Calculated mean nearest-neighbour distance and density are given for 16 crystals of space group P-4m2, using Stillinger-Weber as implemented in LAMMPS. Mean atomic mass is derived from composition, not from the calculations.

```
crystal      mean nearest-neighbour distance (Å)  density (g/cm³)  mean atomic mass (u)
ZnHgS2                                     2.401              6.1                    83
ZnCdSe2                                    2.509              5.6                    84
ZnCd3Te4                                   2.749              5.8                   114
Cd3HgTe4                                   2.802              6.4                   131
Cd2TeS                                     2.620              5.5                    96
Zn2TeS                                     2.456              5.0                    73
Zn4Se3S                                    2.421              5.0                    66
Zn6Te5S                                    2.578              5.5                    89
Cd6Te5S                                    2.746              5.8                   112
Hg6SeS5                                    2.546              7.8                   120
ZnCd2HgTe4                                 2.746              6.4                   125
Zn3CdS4                                    2.373              4.3                    55
Zn3CdSe4                                   2.482              5.4                    78
Zn3CdTe2Se2                                2.561              5.6                    90
Hg2TeS                                     2.616              8.0                   140
HgCdTe2                                    2.800              7.0                   142
```

The data show a tendency for mean atomic mass to be higher where mean nearest-neighbour distance is larger. This does not hold for ZnCd3Te4 and Hg2TeS: ZnCd3Te4 has the larger mean nearest-neighbour distance (2.749 Å against 2.616 Å), but its mean atomic mass is lower (114 u against 140 u). A further exception is Cd2TeS: its mean nearest-neighbour distance of 2.620 Å is larger than the 2.546 Å of Hg6SeS5, yet its mean atomic mass of 96 u is lower than that of Hg6SeS5 (120 u). Mean nearest-neighbour distances range from 2.373 Å for Zn3CdS4 to 2.802 Å for Cd3HgTe4.